Change in volume per atom and distance to the site's neighbours for a set of strontium-doped crystals

Each row gives the calculated change in volume per atom and distance to the site's neighbours of one of 9 strontium-doped crystals (PBEsol, the unnamed code).

```
crystal	crystal structure	defect	change in volume (%)	mean distance to neighbours (Å)
BaAgBi	P6_3/mmc	Sr-doped, cell of 24 atoms	-1.1	3.5973
KNbO3	P4mm	Sr-doped, cell of 40 atoms	-1.0	2.7692
YP5	P2_1/m	Sr-doped, cell of 36 atoms	0.6	3.0774
LaAuPb	P6_3mc	Sr-doped, cell of 24 atoms	0.2	3.5016
InSb	zinc blende	Sr-doped, cell of 32 atoms	2.4	3.1362
BaCaW2O8	I-4	Sr-doped, cell of 48 atoms	1.3	2.6127
PbTiO3	P4mm	Sr-doped, cell of 40 atoms	9.2	2.3688
CaHf2PbO6	Imm2	Sr-doped, cell of 40 atoms	0.8	2.5364
PaNa3F8	I4/mmm	Sr-doped, cell of 24 atoms	4.9	2.4398
```

The change in volume per atom ranges from −1.1 % for Sr-doped BaAgBi to 9.2 % for Sr-doped PbTiO3. Broadly, change in volume per atom and distance to the site's neighbours run opposite, so a larger change in volume per atom usually means a smaller distance to the site's neighbours. Compare Sr-doped InSb and Sr-doped KNbO3: the change in volume per atom is 2.4 % against −1.0 %, so larger for Sr-doped InSb, but the distance to the site's neighbours of Sr-doped InSb, 3.1362 Å, is larger than the 2.7692 Å of Sr-doped KNbO3.